# Computed net spin moments per atom, crystals of space group P6_3/mmc

For 11 crystals of space group P6_3/mmc, the table shows net spin moments per atom. These are results of r2SCAN calculations run in VASP. Relaxation of the structures was done first, with PBE+U. The column of mean atomic mass needs no calculation, only the formula.

```
crystal      mean atomic mass (u)  net moment per atom (μB)
Sr3VIr2O9                    56.1                      0.07
Ba3SrV2O9                    49.7                      0.00
Cs3Fe2F9                     48.7                      0.71
Rb2CrSn3O9                   48.2                      0.13
Sr3Fe2WO9                    46.8                      0.00
Cs2RbNi3F9                   46.6                      0.00
GaInCo2O5                    42.5                      0.00
Mn2Zn2Ga2O7                  37.9                      0.77
MnAlCu2O5                    32.1                      0.59
ScMn4AlO7                    31.1                      0.00
Mg4AlFeO7                    22.5                      0.39
```

The mean atomic mass hardly differs between Cs3Fe2F9 and Rb2CrSn3O9, 48.7 u and 48.2 u. Their net spin moment per atom does: 0.71 μB and 0.13 μB. The mean atomic mass and the net spin moment per atom appear unrelated across this table. Among the crystals, the 3 that contain strontium average 0.02 μB in net spin moment per atom. The others average 0.32 μB.